**Debye temperature and minimum optical phonon frequency of crystals of space group R-3m**

For 12 crystals of space group R-3m I have put together the Debye temperature and minimum optical phonon frequency below. None of these numbers are measured. They come from PET-MAD-S 1.6 calculations run in UPET.

| crystal | elastic Debye temperature (K) | min. optical phonon at Γ (cm⁻¹) |
|---|---|---|
| YAl4N5 | 892.22 | 121 |
| Hf2Ta3C5 | 490.43 | 78 |
| PtSn3S8 | 284.82 | 72 |
| Ba4CdHgSn2 | 166.07 | 32 |
| ScVN2 | 856.42 | 206 |
| Cs2HF | 158.49 | 46 |
| YGa4N5 | 602.96 | 82 |
| NaTlF4 | 277.13 | 104 |
| ZrAlN2 | 755.98 | 220 |
| ZrHfTi2N4 | 628.49 | 104 |
| Ga2TeS | 235.74 | 15 |
| Sc2Al2InN5 | 809.97 | 105 |

There is a tendency for a higher Debye temperature to go with a higher minimum optical phonon frequency. It is a tendency, not a strict rule. An example that does not fit is YAl4N5, whose Debye temperature of 892.22 K is higher than the 755.98 K of ZrAlN2, while its minimum optical phonon frequency, at 121 cm⁻¹, is lower than the 220 cm⁻¹ of ZrAlN2. Averaged over the 6 crystals that contain nitrogen, the minimum optical phonon frequency is 140 cm⁻¹. For the remaining crystals the mean is 58 cm⁻¹. The minimum optical phonon frequency is highest for ZrAlN2 (220 cm⁻¹) and lowest for Ga2TeS (15 cm⁻¹).